### Calculated mean nearest-neighbour distance, formation energy and band gap of crystals of space group I-42d

We consider 19 crystals of space group I-42d. For each of them, mean nearest-neighbour distance, formation energy and band gap were calculated with LDA, using CP2K.

```
crystal  mean nearest-neighbour distance (Å)  formation energy (eV/atom)  band gap (eV)
ZnCN2                                  1.405                       -0.27           3.60
MgCN2                                  1.426                       -0.68           3.97
CdCN2                                  1.459                       -0.02           2.53
Si2GeN4                                1.746                       -1.09           3.51
GeSn2N4                                1.884                       -0.13           0.97
Si2GeC                                 2.027                        0.12           0.47
ZnSiP2                                 2.262                       -0.34           1.16
MgSiP2                                 2.308                       -0.41           1.29
CuInS2                                 2.314                       -0.63           0.00
CdGeP2                                 2.365                       -0.09           0.92
ZnGeAs2                                2.417                       -0.14           0.28
Ga2SbP                                 2.420                       -0.26           0.84
InCuSe2                                2.434                       -0.42           0.00
SiGe2Sn                                2.435                        0.04           0.48
AlAgSe2                                2.436                       -0.59           1.05
MgGeAs2                                2.459                       -0.25           0.79
CdSnP2                                 2.501                       -0.07           0.48
TlAgSe2                                2.597                       -0.14           0.00
CdSnSb2                                2.779                        0.00           0.00
```

Split the table into two groups. The 5 crystals that contain nitrogen have a mean band gap of 2.92 eV. The others have a mean of 0.55 eV. There is a general trend between the band gap and the mean nearest-neighbour distance. It is not strict, but a larger band gap mostly means a smaller mean nearest-neighbour distance. An example against the trend is AlAgSe2 compared with Si2GeC. With 1.05 eV against 0.47 eV, AlAgSe2 has the larger band gap. Its mean nearest-neighbour distance, however, is larger: 2.436 Å against 2.027 Å. We find the same kind of exception for MgGeAs2 and CuInS2. Here MgGeAs2 has the larger band gap, 0.79 eV compared with 0.00 eV. Its mean nearest-neighbour distance should then follow the tendency. Instead, the mean nearest-neighbour distance of MgGeAs2 is larger, at 2.459 Å compared with 2.314 Å for CuInS2.